**Calculated net spin moment per atom, degree of spin polarisation near the Fermi level and density of states near the Fermi level of crystals that contain silicon**

For each of 6 crystals that contain silicon, the table gives net spin moment per atom, degree of spin polarisation near the Fermi level and density of states near the Fermi level. Values are results of SCAN calculations carried out with GPAW. Structures were taken from a prior relaxation with PBEsol.

| crystal | structure | net moment per atom (μB) | degree of spin polarisation (%) | DOS within 0.2 eV of the Fermi level (states/eV per atom) |
|---|---|---|---|---|
| CoSi | CsCl type | 0.45 | 38.07 | 0.3 |
| Co2Pt2SiGe | P3m1 | 0.37 | 23.39 | 0.4 |
| CoSi | P4/mmm | 0.37 | 43.88 | 0.4 |
| Co2Ni2SiGe | P3m1 | 0.34 | 7.67 | 0.5 |
| VPtSi | half-Heusler | 0.33 | 100.00 | 0.5 |
| VNiSi | half-Heusler | 0.33 | 91.35 | 1.0 |

Of the crystals listed, VNiSi has the highest density of states near the Fermi level, at 1.0 states/eV per atom, and CoSi (CsCl type) the lowest, at 0.3 states/eV per atom. The density of states near the Fermi level and the net spin moment per atom broadly move in opposite directions: a higher density of states near the Fermi level usually comes with a smaller net spin moment per atom.